This page gives calculated shear modulus and Poisson's ratio for 19 crystals that contain indium. The calculations were done in SevenNet 0.13.0 at the SevenNet-0 level.

```
crystal,structure,shear modulus (GPa),Poisson's ratio
YSc6InN8,C2/m,100.8,0.28
YScInN3,Imm2,79.7,0.29
AlInO3,R3,74.6,0.28
ScAl2InN4,P-42m,70.3,0.32
Nb6AlIn,Pm-3,48.6,0.36
Y3InP4,Pm-3m,42.0,0.30
Y3Al3In2N8,Cm,39.3,0.35
AlGaInP3,Cm,31.3,0.31
InP,zinc blende,31.1,0.27
AlInS3,R3c,30.4,0.32
Ga3InAs2P2,Fmm2,27.8,0.31
Al2In3BP6,Cm,26.5,0.34
In2Cd3SnO8,Cm,25.0,0.39
In2AsP,Pmn2_1,22.6,0.30
In2Co,I4/mcm,18.8,0.36
InNi2Sb,Pmn2_1,17.5,0.42
In8Ni3Ag,P422,9.2,0.42
In2CuAu3,P4mm,8.4,0.46
In8NiAg3,P422,2.7,0.47
```

There is a rough trend that the Poisson's ratio is lower where the shear modulus is higher. Nb6AlIn and In2AsP go the other way. Although the shear modulus of Nb6AlIn (48.6 GPa) is higher than that of In2AsP (22.6 GPa), the Poisson's ratio of Nb6AlIn (0.36) is higher than that of In2AsP (0.30). Likewise, ScAl2InN4 has the higher shear modulus when set against InP (70.3 GPa and 31.1 GPa), yet its Poisson's ratio is higher, with 0.32 for ScAl2InN4 and 0.27 for InP.